# Calculated density of states near the Fermi level, maximum atomic spin moment and distance to the site's neighbours for point defects in crystals that contain iron

Below are density of states near the Fermi level, maximum atomic spin moment and distance to the site's neighbours for 11 point defects in crystals that contain iron. All numbers come from PBE calculations run in GPAW.

```
crystal,crystal structure,defect,DOS within 0.4 eV of the Fermi level (states/eV per atom),max. spin moment of an atom (μB),mean distance to neighbours (Å)
TiFe6Ge6,P6/mmm,5.56% Si,0.9,1.666,2.576
AlFe,CsCl type,"Sn-doped, cell of 32 atoms",1.1,0.875,2.563
FeNi,P4/mmm,25% Cu,0.8,2.632,2.534
ScFe2,cubic Laves,"Zr-doped, cell of 24 atoms",0.8,1.796,2.929
Fe,bcc,12.5% Hf,0.8,2.410,2.541
Li2FeTe2,P-4m2,16.7% W,0.5,3.079,2.687
FeCo2Sn3,Pmma,16.7% Ge,0.9,1.605,2.546
Fe3Co,P4/mmm,25% Pd,0.7,2.715,2.565
MgFeB4,P6/mmm,"Mn-doped, cell of 24 atoms",0.4,2.291,2.418
Fe3Re,P6_3/mmc,25% Ti,1.2,0.614,2.569
Fe2AsI,–,"25% Te, sheet",0.6,2.671,2.622
```

Of all entries, Zr-doped ScFe2 has the largest distance to the site's neighbours (2.929 Å) and Mn-doped MgFeB4 the smallest (2.418 Å). The distance to the site's neighbours and the maximum atomic spin moment do not follow each other in any clear way here. For Fe3Co with 25% Pd the distance to the site's neighbours is 2.565 Å and for Fe3Re with 25% Ti it is 2.569 Å, nearly equal. The maximum atomic spin moment, however, is 2.715 μB for Fe3Co with 25% Pd and 0.614 μB for Fe3Re with 25% Ti.